**Results for point defects in crystals that contain copper: maximum shift of a host atom and outward shift of the neighbours**

Listed below are 11 point defects in crystals that contain copper with their maximum shift of a host atom and outward shift of the neighbours. All values were calculated with EAM, using LAMMPS.

```json
[
  {"crystal": "AlCu3", "crystal structure": "P4/mmm", "defect": "Al-on-Cu antisite (site 2 of 2), cell of 32 atoms", "max. shift of a host atom (Å)": 0.09, "mean outward shift of neighbours (Å)": 0.03},
  {"crystal": "Cu3AgPt", "crystal structure": "R3m", "defect": "Ag-on-Pt antisite, cell of 35 atoms", "max. shift of a host atom (Å)": 0.03, "mean outward shift of neighbours (Å)": 0.02},
  {"crystal": "NiCu", "crystal structure": "P4/nmm", "defect": "Cu-on-Ni antisite, cell of 32 atoms", "max. shift of a host atom (Å)": 0.01, "mean outward shift of neighbours (Å)": 0.01},
  {"crystal": "Al7Cu", "crystal structure": "Pmmm", "defect": "Cu vacancy, cell of 31 atoms", "max. shift of a host atom (Å)": 0.06, "mean outward shift of neighbours (Å)": -0.01},
  {"crystal": "Ta2Cu3Ag", "crystal structure": "P3m1", "defect": "Cu-on-Ag antisite, cell of 24 atoms", "max. shift of a host atom (Å)": 0.08, "mean outward shift of neighbours (Å)": -0.02},
  {"crystal": "CuAu6", "crystal structure": "R-3m", "defect": "Cu vacancy, cell of 27 atoms", "max. shift of a host atom (Å)": 0.06, "mean outward shift of neighbours (Å)": -0.03},
  {"crystal": "Ni2Cu", "crystal structure": "CdI2 type", "defect": "Cu vacancy, cell of 26 atoms", "max. shift of a host atom (Å)": 0.04, "mean outward shift of neighbours (Å)": -0.04},
  {"crystal": "AlCuPt2", "crystal structure": "Pmmm", "defect": "Cu vacancy, +1% biaxial strain in the (100) plane, cell of 31 atoms", "max. shift of a host atom (Å)": 0.07, "mean outward shift of neighbours (Å)": -0.04},
  {"crystal": "Cu3Au", "crystal structure": "P-6m2", "defect": "Au vacancy, cell of 35 atoms", "max. shift of a host atom (Å)": 0.05, "mean outward shift of neighbours (Å)": -0.04},
  {"crystal": "MgCu2", "crystal structure": "cubic Laves", "defect": "Cu-on-Mg antisite, cell of 24 atoms", "max. shift of a host atom (Å)": 0.05, "mean outward shift of neighbours (Å)": -0.04},
  {"crystal": "NiCu9Pt2", "crystal structure": "Cmmm", "defect": "Cu vacancy (site 3 of 4), cell of 23 atoms", "max. shift of a host atom (Å)": 0.10, "mean outward shift of neighbours (Å)": -0.05}
]
```

Of the crystals listed, the Al-on-Cu antisite in AlCu3 has the largest outward shift of the neighbours (0.03 Å). The smallest belongs to the Cu vacancy in NiCu9Pt2 (-0.05 Å). No clear pattern links the maximum shift of a host atom to the outward shift of the neighbours among these crystals.